The density of states near the Fermi level and work function shown below were not measured but calculated, with LDA in VASP, for 18 films that contain nickel. The structures used here were not relaxed with the same method but had been relaxed beforehand with PBEsol.

| crystal | crystal structure | film | DOS within 0.2 eV of the Fermi level (states/eV per atom) | work function (eV) |
|---|---|---|---|---|
| NiPtW(100) | Imm2 | 5.4 Å | 0.693 | 5.24 |
| CoNiSi2(100) | P2_1 | 8.8 Å | 0.560 | 5.20 |
| FeNi3(100) | I4/mmm | 7.0 Å | 1.207 | 5.06 |
| NiPtRu2(010) | Cm | 8.0 Å | 1.534 | 5.06 |
| Ni3Pd5Pt2Ge10(100) | – | 9 Å, Pt at the surface | 0.456 | 5.05 |
| NiPd2RuGe2(001) | P-4m2 | 19.2 Å | 0.850 | 5.04 |
| FeNi2(110) | I4/mmm | 8.7 Å | 1.110 | 5.04 |
| NiPdSi2(010) | P2_1/m | 10.2 Å | 0.376 | 5.02 |
| NiSi(001) | P2_13 | 4.5 Å | 0.326 | 4.94 |
| FeNiB2(010) | Pmn2_1 | 15.3 Å | 0.590 | 4.82 |
| TiAlNiRu(110) | P4mm | 10.7 Å | 0.445 | 4.75 |
| Ni8Si2GeSn(010) | – | 10 Å, Sn at the surface | 0.627 | 4.73 |
| TiNiGe2(100) | Pmn2_1 | 5.8 Å | 0.796 | 4.72 |
| SrNi2As2(101) | – | 8 Å, As at the surface | 0.596 | 4.63 |
| In3Ni2(0001) | P-3m1 | 10.5 Å | 0.469 | 4.38 |
| LaNi2Ge2(100) | I4/mmm | 8.3 Å | 0.642 | 4.13 |
| BaNiAgP2(100) | I-4m2 | 8.2 Å | 0.613 | 4.12 |
| TiNi8Si2Ge(010) | – | 10 Å, Ti at the surface | 0.673 | 3.69 |

If we sort the table by work function, NiPtW(100) comes out on top with 5.24 eV, and TiNi8Si2Ge(010) sits at the bottom with 3.69 eV. Sorting the table by density of states near the Fermi level leaves the values of work function in no recognisable order, so the two appear unrelated in this set. The mean work function is 4.39 eV for the 3 crystals that contain titanium and 4.83 eV for the crystals that remain.